## Calculated entropy at 298 K, bulk modulus and c-axis thermal expansion coefficient at 300 K of crystals that contain phosphorus

For 15 crystals that contain phosphorus, the entropy at 298 K, bulk modulus and c-axis thermal expansion coefficient at 300 K were calculated with PBEsol, using VASP 6.6.1, and are collected in the following table.

```
crystal           entropy at 298 K (J/(K·mol of atoms))  bulk modulus (GPa)  c-axis thermal expansion coefficient at 300 K (×10⁻⁶/K)
Al2InP2N (P3m1)                                    22.1                  96                                                      2.4
AlP (wurtzite)                                     21.5                  87                                                      2.4
Al2GaP3 (P3m1)                                     23.0                  86                                                      3.4
GaAlP2 (P3m1)                                      24.0                  86                                                      3.4
GaBP2 (P3m1)                                       18.8                 112                                                      3.4
Al3As2P (P3m1)                                     25.6                  77                                                      3.5
AlGa3P4 (P3m1)                                     25.2                  85                                                      4.1
GaBP2 (P-4m2)                                      18.4                 117                                                      4.8
LaPO4 (I4_1/amd)                                   18.0                 124                                                      5.0
LuScP2O8 (I-4m2)                                   15.4                 160                                                      5.8
Lu2VPO8 (I-4m2)                                    18.6                 150                                                      6.7
K4BeP2 (R-3m)                                      37.5                  19                                                     12.8
BaCd2P2 (P-3m1)                                    37.5                  58                                                     17.2
Al2SbP (R-3m)                                      32.4                  83                                                     18.2
KZnP (P6_3/mmc)                                    34.5                  41                                                     41.2
```

- A tendency can be seen for the bulk modulus to be lower where the entropy at 298 K is higher.
- An exception is seen with Al2InP2N and AlP: Al2InP2N has the higher entropy at 298 K (22.1 J/(K·mol of atoms) against 21.5 J/(K·mol of atoms)), yet its bulk modulus (96 GPa) is higher than that of AlP (87 GPa).
- A mean entropy at 298 K of 17.3 J/(K·mol of atoms) is found for the 3 crystals that contain oxygen, compared with 26.7 J/(K·mol of atoms) for the rest.